### Minimum direct gap, volume per atom and formation energy of crystals that contain bismuth

Collected here are 16 crystals that contain bismuth together with their minimum direct gap, volume per atom and formation energy, as calculated in GPAW 26.7.0 with PBEsol. Unlike the other columns, the mean atomic mass is not calculated but taken from the chemical formula.

| crystal | minimum direct gap (eV) | mean atomic mass (u) | volume per atom (Å³) | formation energy (eV/atom) |
|---|---|---|---|---|
| Al3BiO6 (R3) | 2.720 | 39 | 10.069 | -2.4839 |
| NaTi2BiO6 (Fm-3m) | 1.723 | 42 | 11.484 | -2.3983 |
| K2NaBiF6 (P4/mmm) | 3.239 | 42 | 18.714 | -2.5561 |
| Li2ScBiS4 (C2/m) | 1.721 | 50 | 19.195 | -1.2967 |
| KTiBiO4 (P4/nmm) | 2.498 | 51 | 13.795 | -2.1747 |
| KZr2BiO6 (P4/mmm) | 2.608 | 53 | 13.826 | -2.6034 |
| BiVO4 (I4_1/a) | 2.071 | 54 | 12.575 | -1.9694 |
| KSn2BiO6 (P4/mmm) | 2.648 | 58 | 13.238 | -1.5596 |
| NaLi5Bi2 (P3m1) | 0.562 | 59 | 22.410 | -0.5105 |
| Ca3BiCl3 (Pm-3m) | 1.674 | 62 | 29.928 | -1.8312 |
| Al3BiAsP (Imm2) | 0.648 | 66 | 24.693 | -0.2343 |
| LaIn2BiO6 (P-3m1) | 2.417 | 67 | 15.301 | -1.9640 |
| MgTiBi2S6 (R3) | 0.890 | 68 | 22.136 | -0.8527 |
| BaLaBiCl8 (C2) | 3.123 | 70 | 25.586 | -1.9804 |
| Bi4PIO4 (C2/m) | 0.223 | 106 | 19.259 | -0.8939 |
| AgBiTe2 (R3m) | 0.691 | 143 | 35.836 | 0.0461 |

On the whole, the volume per atom is larger where the mean atomic mass is higher, although the rule is not strict. Not every pair fits, however. Compared with Ca3BiCl3, Bi4PIO4 has the higher mean atomic mass, 106 u against 62 u, and still its volume per atom of 19.259 Å³ is smaller than the 29.928 Å³ of Ca3BiCl3. BiVO4 and K2NaBiF6 likewise break the trend: BiVO4 has the higher mean atomic mass (54 u against 42 u), yet its volume per atom of 12.575 Å³ is smaller than the 18.714 Å³ found for K2NaBiF6. These results say nothing about whether every crystal listed can be synthesised, and some are known only as computed structures.